**Values of maximum atomic spin moment and maximum gap near the Fermi level calculated for cadmium vacancies**

The 7 cadmium vacancies in the table were treated with PBE in CP2K 2026.2, and their maximum atomic spin moment and maximum gap near the Fermi level are given as calculated. All structures were first relaxed with PBEsol and then used for these calculations.

```
crystal      crystal structure                                       defect  max. spin moment of an atom (μB)  max. gap near the Fermi level (eV)
MnCdS2                     R3m                 Cd vacancy, cell of 27 atoms                               4.6                               0.494
MgZnCd2O4                   Pm   Cd vacancy (site 2 of 2), cell of 31 atoms                               0.4                               0.741
Zn2Cd2TeSe3               P3m1  Cd vacancy (next to 4 Se), cell of 31 atoms                               0.0                               0.902
CdTe                  wurtzite                 Cd vacancy, cell of 35 atoms                               0.0                               0.956
In2CdO4                 spinel                 Cd vacancy, cell of 27 atoms                               0.5                               0.971
Zn2Cd3TeS4               I-4m2   Cd vacancy (next to 4 S), cell of 29 atoms                               0.0                               1.246
MgCdSeS                   P3m1                 Cd vacancy, cell of 35 atoms                               0.5                               1.755
```

Between the maximum gap near the Fermi level and the maximum atomic spin moment of these crystals there is no clear connection. The maximum gap near the Fermi level ranges from 0.494 eV for the Cd vacancy in MnCdS2 to 1.755 eV for the Cd vacancy in MgCdSeS.